I ran SCAN calculations in VASP 6.6.1 for 10 crystals of space group Pmmm, and the table gives the resulting density of states near the Fermi level, degree of spin polarisation near the Fermi level and maximum atomic spin moment. I used structures that had been relaxed beforehand with PBE.

| crystal | DOS within 0.2 eV of the Fermi level (states/eV per atom) | degree of spin polarisation (%) | max. spin moment of an atom (μB) |
|---|---|---|---|
| Ni3Pt | 1.17 | 71.94 | 0.891 |
| Ni3Pd | 1.23 | 76.78 | 0.853 |
| CoCuPt2 | 0.57 | 38.92 | 2.242 |
| CaNiSO | 0.20 | 22.80 | 1.040 |
| FeCoNiPt | 0.44 | 29.32 | 3.218 |
| MnFeCo5Pt | 0.56 | 45.01 | 3.624 |
| CoNi2Cu3 | 0.69 | 55.41 | 1.991 |
| MnFeNiPt | 0.54 | 31.78 | 3.824 |
| MnFe2Co | 0.94 | 13.79 | 2.770 |
| Ni5Pt | 1.17 | 71.19 | 0.865 |

The degree of spin polarisation near the Fermi level ranged from 13.79 % for MnFe2Co up to 76.78 % for Ni3Pd. Crystals with a higher density of states near the Fermi level mostly had a higher degree of spin polarisation near the Fermi level as well. One exception was MnFe2Co: its density of states near the Fermi level was higher than that of MnFeCo5Pt (0.94 states/eV per atom against 0.56 states/eV per atom), yet its degree of spin polarisation near the Fermi level was lower (13.79 % against 45.01 %). For the 4 crystals that contain iron, the degree of spin polarisation near the Fermi level averaged 29.98 %, compared with 56.17 % for the remaining ones.